For 8 crystals of space group Pn-3m we collect here the density and volume per atom, obtained from calculations with PBE in CP2K. Only the mean atomic mass is not a calculated quantity here. It is determined by the chemical formula.

| crystal | mean atomic mass (u) | density (g/cm³) | volume per atom (Å³) |
|---|---|---|---|
| Na2O | 20.66 | 1.6 | 21.8 |
| NaLi3O2 | 12.63 | 2.0 | 10.4 |
| Zn3P2 | 51.62 | 4.6 | 18.7 |
| Zn3As2 | 69.20 | 5.4 | 21.2 |
| Zn3Sb2 | 87.93 | 5.6 | 26.1 |
| In2O | 81.88 | 5.9 | 23.0 |
| Ag2O | 77.25 | 6.8 | 18.9 |
| Hg2O | 139.06 | 9.3 | 24.8 |

Crystals with a larger volume per atom mostly show a higher mean atomic mass too, even if a few do not follow this pattern. The tendency breaks down for Na2O and Ag2O: Na2O has the larger volume per atom of the two (21.8 Å³ against 18.9 Å³), yet its mean atomic mass (20.66 u) is lower than that of Ag2O (77.25 u). Along Zn3P2 18.7 Å³, Zn3As2 21.2 Å³, Zn3Sb2 26.1 Å³, in which one element descends its group of the periodic table, the volume per atom goes up with every step. The volume per atom spans a range from 10.4 Å³ for NaLi3O2 to 26.1 Å³ for Zn3Sb2.